All values of gap between filled and empty levels and maximum atomic spin moment in this table come from LDA calculations performed with CP2K 2026.2 on 8 point defects in crystals that contain yttrium. Before these calculations, the structures had been relaxed with r2SCAN.

```
crystal    crystal structure                      defect  gap between filled and empty levels (eV)  max. spin moment of an atom (μB)
LaYP2O8                I-4m2                      25% Ge                                     0.000                              0.14
YGaO3                 P6_3cm  Zn-doped, cell of 30 atoms                                     0.207                              0.18
YScAlInN4                 Cm   C-doped, cell of 32 atoms                                     0.037                              0.47
LaYAl2O6                 R32  Pb-doped, cell of 40 atoms                                     0.271                              0.48
YAl3O6                    R3                    16.7% Ge                                     0.000                              0.50
YScInN3                 I4mm  Si-doped, cell of 30 atoms                                     0.000                              0.52
YCuO2                   R-3m   P-doped, cell of 52 atoms                                     0.000                              0.58
YAlO3                   Pnma                     4.17% P                                     0.427                              0.68
```

Comparing the gap between filled and empty levels with the maximum atomic spin moment across the table reveals no systematic trend.